Calculated maximum atomic spin moment and degree of spin polarisation near the Fermi level for crystals that contain vanadium

The maximum atomic spin moment and degree of spin polarisation near the Fermi level shown for the following 8 crystals that contain vanadium were obtained by calculation, with LDA (VWN) as the method and FLEUR as the code. All geometries had been relaxed with rev-vdW-DF2 prior to the calculations reported here.

| crystal | structure | max. spin moment of an atom (μB) | degree of spin polarisation (%) |
|---|---|---|---|
| VWS4 | P-6m2 | 0.226 | 10.4 |
| VTe2 | P6_3/mmc | 0.751 | 25.8 |
| V2Ge2O5 | P-3m1 | 0.966 | 58.2 |
| VPtS4 | P2/m | 1.001 | 75.9 |
| VSn2S6 | P-3m1 | 1.066 | 83.0 |
| VGe2SbSe5 | P3m1 | 1.902 | 97.2 |
| VGe2SbTe5 | P3m1 | 1.977 | 91.3 |
| VCrTe4 | P2/m | 2.611 | 67.9 |

Among these crystals, VGe2SbSe5 has the highest degree of spin polarisation near the Fermi level (97.2 %) and VWS4 the lowest (10.4 %). In most cases, a crystal whose maximum atomic spin moment is larger also has a higher degree of spin polarisation near the Fermi level. For VCrTe4 and VSn2S6, the relation is reversed. The maximum atomic spin moment of VCrTe4 is larger (2.611 μB against 1.066 μB), but its degree of spin polarisation near the Fermi level is lower (67.9 % against 83.0 %). The mean degree of spin polarisation near the Fermi level is 82.2 % among the 3 crystals that contain germanium and 52.6 % among those that do not.